We consider 11 crystals that contain iron. Their maximum zone-centre phonon frequency without LO shift and volume per atom were computed in the chgnet package at the CHGNet 0.3.0 level and are listed below.

\begin{tabular}{lrr}
\hline
crystal & max. phonon at Γ, no LO shift (cm⁻¹) & volume per atom (Å³) \\
\hline
FeIr3 (Cu3Au type) & 115.07 & 13.72 \\
FeNi2 (I4/mmm) & 201.21 & 10.86 \\
Ba2Fe2Se2Br2O (I4/mmm) & 238.81 & 24.09 \\
InFe2BiO6 (R3) & 544.30 & 12.30 \\
CrFe3O6 (R3) & 559.55 & 10.53 \\
ZrFe2PbO6 (R3) & 625.87 & 12.61 \\
FeRuBi2O6 (P4/mmm) & 665.08 & 12.57 \\
SrFeSnBiO6 (F-43m) & 678.31 & 13.85 \\
AlFeO3 (R3c) & 685.02 & 9.61 \\
LaAl2FeO6 (I-42m) & 728.30 & 10.34 \\
KZr2FeO6 (P4/mmm) & 784.67 & 13.83 \\
\hline
\end{tabular}

Among these crystals, the volume per atom of Ba2Fe2Se2Br2O is largest, namely 24.09 Å³. That of AlFeO3 is smallest, namely 9.61 Å³. Here the maximum zone-centre phonon frequency without LO shift does not follow the volume per atom in any clear way. Compare FeIr3 and KZr2FeO6. Their volume per atom is nearly the same, 13.72 Å³ and 13.83 Å³. Their maximum zone-centre phonon frequency without LO shift, however, differs clearly: 115.07 cm⁻¹ and 784.67 cm⁻¹.